## Values of band gap and effective electron mass for crystals that contain selenium

Listed here are 11 crystals that contain selenium together with their band gap and effective electron mass. All values were obtained from TPSS calculations carried out in VASP 6.6.1. Structural relaxation preceded the calculations and was carried out with PBE+D3(BJ).

```
crystal            band gap (eV)  electron mass (mₑ)
MoSe2 (R3m)                0.707               0.543
MoSeS (P6_3mc)             0.665               0.533
Al2TeSe (R3m)              0.992               0.377
BiSbTeSe2 (R-3m)           0.382               0.119
BiSb3Te2Se4 (Pm)           0.319               0.123
In4Se3S (P3m1)             0.536               0.096
Al4Se3S (P3m1)             1.327               0.742
Ga3InSe2S2 (P3m1)          1.091               0.145
BiSbTeSe2 (R3m)            0.413               0.124
WSeS (P6_3mc)              0.796               0.468
GaInSe2 (R3m)              0.481               0.086
```

A larger band gap tends to go with a larger effective electron mass, although the relation is not strict. The tendency does not hold for Ga3InSe2S2 and MoSe2: Ga3InSe2S2 has the larger band gap of the two, 1.091 eV against 0.707 eV, but its effective electron mass, 0.145 mₑ, is smaller than that of MoSe2, 0.543 mₑ. For the 3 crystals that contain indium, the mean effective electron mass comes to 0.109 mₑ, whereas the other crystals average 0.379 mₑ. At 0.742 mₑ, Al4Se3S has the largest effective electron mass in the table, and GaInSe2, at 0.086 mₑ, has the smallest.